## Calculated band gap and minimum optical phonon frequency of crystals that contain caesium

For 8 crystals that contain caesium, the table lists the band gap and minimum optical phonon frequency as computed with r2SCAN. I ran all calculations in VASP.

<table>
<tr><th>crystal</th><th>structure</th><th>band gap (eV)</th><th>min. optical phonon at Γ (cm⁻¹)</th></tr>
<tr><td>CsN2</td><td>I4/mmm</td><td>0.00</td><td>156.0</td></tr>
<tr><td>Cs2PdAs2</td><td>Cmcm</td><td>1.09</td><td>36.3</td></tr>
<tr><td>CsRbBr2</td><td>P-3m1</td><td>4.84</td><td>48.2</td></tr>
<tr><td>CsBe4P3</td><td>P4/mmm</td><td>1.19</td><td>75.9</td></tr>
<tr><td>CsO</td><td>Immm</td><td>2.14</td><td>69.7</td></tr>
<tr><td>Cs2BrCl</td><td>P4/mmm</td><td>5.35</td><td>42.2</td></tr>
<tr><td>Cs2PtCl4</td><td>P4/mmm</td><td>2.35</td><td>53.7</td></tr>
<tr><td>CsCaF3</td><td>cubic perovskite</td><td>7.98</td><td>95.5</td></tr>
</table>

Within this table, the band gap and the minimum optical phonon frequency appear to be unrelated. Of all entries, CsCaF3 has the largest band gap (7.98 eV) and CsN2 the smallest (0.00 eV).